Listed below are the surface energy and mean nearest-neighbour distance of 9 films with (11-20) faces that contain hafnium, as calculated with PBE in VASP.

```
crystal            crystal structure   film  surface energy (J/m²)  mean nearest-neighbour distance (Å)
ZrHf(11-20)                  WC type  4.8 Å                  1.724                                 2.97
ZrHfNi2Sn2(11-20)                R3m  8.7 Å                  1.855                                 2.56
HfMoN2(11-20)                  P-6m2  8.9 Å                  2.040                                 2.12
Hf4C3N(11-20)                   R-3m  6.6 Å                  3.345                                 2.14
HfZnSb2(11-20)                   R3m  6.8 Å                  0.375                                 2.72
Hf2SN2(11-20)               P6_3/mmc  5.4 Å                  1.329                                 2.15
HfMoC(11-20)                    P3m1  7.8 Å                  2.673                                 2.10
HfCdAu2Sn2(11-20)                R3m  9.2 Å                  0.904                                 2.80
HfMoCN(11-20)                   P3m1  6.0 Å                  2.513                                 2.08
```

A higher surface energy usually comes with a smaller mean nearest-neighbour distance in this table, with some exceptions. Not every pair follows this. ZrHf(11-20) has a higher surface energy than HfZnSb2(11-20), 1.724 J/m² against 0.375 J/m², yet its mean nearest-neighbour distance is larger: 2.97 Å against 2.72 Å. The highest surface energy in the table belongs to Hf4C3N(11-20), at 3.345 J/m², and the lowest to HfZnSb2(11-20), at 0.375 J/m². For the crystals that contain carbon, 3 in number, the mean surface energy is 2.844 J/m². The rest come to 1.371 J/m².